The table below lists the shear modulus, Poisson's ratio, longitudinal speed of sound and mean nearest-neighbour distance of 9 crystals of space group P4/mmm that contain ruthenium. All values were calculated with PBEsol in VASP.

| crystal | shear modulus (GPa) | Poisson's ratio | longitudinal speed of sound (km/s) | mean nearest-neighbour distance (Å) |
|---|---|---|---|---|
| Ta3GaRu2 | 74 | 0.34 | 4.6 | 2.73 |
| TaNb2Ru3 | 68 | 0.38 | 5.4 | 2.70 |
| TaRhRu2 | 152 | 0.28 | 6.0 | 2.71 |
| NbPtRu2 | 174 | 0.26 | 6.2 | 2.73 |
| Al4CoPtRu2 | 110 | 0.28 | 6.3 | 2.54 |
| NiRuSi2 | 81 | 0.35 | 6.7 | 2.45 |
| Co2RuSi3 | 82 | 0.35 | 6.9 | 2.42 |
| FeRu | 184 | 0.26 | 7.2 | 2.54 |
| AlRu2Si | 137 | 0.27 | 7.2 | 2.54 |

As a rule, though with some deviations, the crystals whose longitudinal speed of sound is higher are those whose mean nearest-neighbour distance is smaller. NbPtRu2 and TaNb2Ru3 do not follow the tendency. The longitudinal speed of sound is 6.2 km/s for NbPtRu2 and 5.4 km/s for TaNb2Ru3, so higher for NbPtRu2, while the mean nearest-neighbour distance of NbPtRu2 (2.73 Å) is larger than that of TaNb2Ru3 (2.70 Å).